For 11 crystals that contain calcium I calculated the band gaps with r2SCAN, using VASP 6.6.1, and collected the results in the table below. Before these calculations, the structures had been relaxed with a different method, PBE. Only the mean atomic mass is not a result of the calculations, since it is just the formula weight divided by the number of atoms.

| crystal | structure | mean atomic mass (u) | band gap (eV) |
|---|---|---|---|
| Ca2Cu6P5 | I4/mmm | 47 | 0.00 |
| SrCaPt6O8 | Pm-3 | 89 | 0.00 |
| CaCo2As2 | I4/mmm | 62 | 0.00 |
| BaCaTa2O6 | I-42m | 64 | 0.00 |
| Ca2Li2SbAs | P4mm | 48 | 1.25 |
| CaNbCrPbO6 | F-43m | 49 | 1.57 |
| Ca6BiPCl6 | P4/mmm | 50 | 2.06 |
| CaZrHfPbO6 | F-43m | 61 | 3.54 |
| BaCaYAsO6 | F-43m | 44 | 4.01 |
| SrCaZr2O6 | I-42m | 41 | 4.29 |
| CaHF | half-Heusler | 20 | 5.14 |

There is a general tendency for the mean atomic mass to be lower when the band gap is larger, but it is a tendency, not a strict rule. Compare CaZrHfPbO6 with Ca2Cu6P5. Although CaZrHfPbO6 has the larger band gap, 3.54 eV against 0.00 eV, its mean atomic mass of 61 u is higher than that of Ca2Cu6P5, 47 u. Another exception: Ca6BiPCl6 has a larger band gap than Ca2Li2SbAs (2.06 eV against 1.25 eV), but its mean atomic mass is higher, 50 u compared with 48 u.